The following table reports calculated band gap, density and volume per atom for 11 crystals of space group R-3m, obtained with PBE in ABINIT.

```
crystal    band gap (eV)  density (g/cm³)  volume per atom (Å³)
InCd                 0.0            7.445                  25.3
Y2HfB6               0.0            6.862                  11.3
TaMo2B6              0.0            8.999                   9.0
Lu2ZrB6              0.0            8.641                  10.8
SiGe                 0.4            3.806                  22.0
CuScO2               2.2            4.472                  13.0
LaCuO2               2.5            5.267                  18.5
Cs2Sc2SO3            3.0            3.279                  27.6
LiGaO2               3.8            4.930                   9.1
NaYO2                4.2            4.199                  14.2
Li4BrCl3             5.0            2.456                  18.1
```

For the majority of entries, a crystal whose band gap is larger than that of another has a lower density. Comparing LiGaO2 and SiGe shows a deviation from this behaviour, since LiGaO2 combines a larger band gap (3.8 eV against 0.4 eV) with a density that is higher (4.930 g/cm³ against 3.806 g/cm³). The mean density is 8.167 g/cm³ among the 3 crystals that contain boron and 4.482 g/cm³ among the remaining ones. The highest density in the table belongs to TaMo2B6 (8.999 g/cm³) and the lowest density to Li4BrCl3 (2.456 g/cm³).